Substitution energy and distance to the site's neighbours of point defects in crystals that contain aluminium

Using UPET 0.3.1 with PET-OMat-S, we computed the substitution energy and distance to the site's neighbours of 12 point defects in crystals that contain aluminium, and the table reports the results.

```json
[
  {"crystal": "AlPO4", "crystal structure": "I-4", "defect": "Si-doped, cell of 30 atoms", "substitution energy (eV)": 2.89, "mean distance to neighbours (Å)": 1.6232},
  {"crystal": "AlN", "crystal structure": "wurtzite", "defect": "Mg-doped, cell of 36 atoms", "substitution energy (eV)": 2.56, "mean distance to neighbours (Å)": 2.0503},
  {"crystal": "YSc2AlN4", "crystal structure": "P2/m", "defect": "Si-doped, cell of 32 atoms", "substitution energy (eV)": 2.06, "mean distance to neighbours (Å)": 2.1267},
  {"crystal": "GaAl3N4", "crystal structure": "P-42m", "defect": "Pb-doped, −3% biaxial strain in the (001) plane, cell of 32 atoms", "substitution energy (eV)": 4.53, "mean distance to neighbours (Å)": 2.1338},
  {"crystal": "AlInCu2O4", "crystal structure": "R-3m", "defect": "Cd-doped, cell of 32 atoms", "substitution energy (eV)": 1.62, "mean distance to neighbours (Å)": 2.2343},
  {"crystal": "AlB2P3", "crystal structure": "P3m1", "defect": "Pb-doped, cell of 24 atoms", "substitution energy (eV)": 3.02, "mean distance to neighbours (Å)": 2.5466},
  {"crystal": "NbAl5Ni2", "crystal structure": "I4/mmm", "defect": "Fe-doped, cell of 32 atoms", "substitution energy (eV)": 0.63, "mean distance to neighbours (Å)": 2.5840},
  {"crystal": "AlIn2Sb2As", "crystal structure": "P3m1", "defect": "Cd-doped, cell of 24 atoms", "substitution energy (eV)": 0.46, "mean distance to neighbours (Å)": 2.7601},
  {"crystal": "Al2SbAs", "crystal structure": "R3m", "defect": "Sn-doped, cell of 32 atoms", "substitution energy (eV)": 0.94, "mean distance to neighbours (Å)": 2.7652},
  {"crystal": "Al3CoNiPt", "crystal structure": "C2/m", "defect": "Au-doped, cell of 24 atoms", "substitution energy (eV)": 1.50, "mean distance to neighbours (Å)": 2.7791},
  {"crystal": "Ti2NbAl9", "crystal structure": "C2/m", "defect": "Ga-doped, cell of 24 atoms", "substitution energy (eV)": 0.01, "mean distance to neighbours (Å)": 2.8341},
  {"crystal": "AlAg6Sn", "crystal structure": "Pmm2", "defect": "Cu-doped, cell of 32 atoms", "substitution energy (eV)": 0.18, "mean distance to neighbours (Å)": 2.8895}
]
```

A larger distance to the site's neighbours is mostly accompanied by a lower substitution energy in this set, though not in every case. An example that departs from the trend is Pb-doped AlB2P3. Its distance to the site's neighbours of 2.5466 Å lies above the 2.1267 Å of Si-doped YSc2AlN4, yet its substitution energy is higher: 3.02 eV against 2.06 eV. For Si-doped YSc2AlN4 and Pb-doped GaAl3N4, the distance to the site's neighbours is nearly the same, 2.1267 Å and 2.1338 Å, whereas the substitution energy differs clearly, 2.06 eV compared with 4.53 eV. The highest substitution energy in the table belongs to Pb-doped GaAl3N4 (4.53 eV), and the lowest to Ga-doped Ti2NbAl9 (0.01 eV). The 3 crystals that contain nitrogen have a mean substitution energy of 3.05 eV, the others one of 1.25 eV.